## Computed density of states near the Fermi level, degree of spin polarisation near the Fermi level and net spin moment per atom of crystals of space group P4/mmm that contain oxygen

The following data cover 9 crystals of space group P4/mmm that contain oxygen. For each, the table gives the density of states near the Fermi level, degree of spin polarisation near the Fermi level and net spin moment per atom, calculated with PBEsol in CP2K. All structures were first relaxed with PBE. Only then were the listed properties calculated, with a different method.

```
crystal	DOS within 0.2 eV of the Fermi level (states/eV per atom)	degree of spin polarisation (%)	net moment per atom (μB)
Na5NiSO2	0.613	100	0.1
SrFeO2	0.467	71	0.8
Sr2FeOsO6	0.431	25	0.5
CaFeO2	0.426	66	0.8
MgFeO2	0.407	59	0.8
La2TiMnO6	0.301	22	0.3
SrCaFe2O6	0.201	26	0.7
Ca2VMnO6	0.196	28	0.3
Y2TiNiO6	0.188	5	0.1
```

The density of states near the Fermi level and the degree of spin polarisation near the Fermi level tend to go together here. Where the density of states near the Fermi level is higher, the degree of spin polarisation near the Fermi level is mostly higher as well. Compare Sr2FeOsO6 with MgFeO2: the density of states near the Fermi level of Sr2FeOsO6 is higher (0.431 states/eV per atom against 0.407 states/eV per atom), while its degree of spin polarisation near the Fermi level is lower (25 % against 59 %). This runs against the tendency. The same departure from the tendency also appears for La2TiMnO6 and Ca2VMnO6: the density of states near the Fermi level of La2TiMnO6 is higher (0.301 states/eV per atom versus 0.196 states/eV per atom), but its degree of spin polarisation near the Fermi level is lower, at 22 % compared with 28 %. Consider MgFeO2 59 %, CaFeO2 66 %, SrFeO2 71 %. Here one element moves down its group while the rest stay the same, and the degree of spin polarisation near the Fermi level increases each time.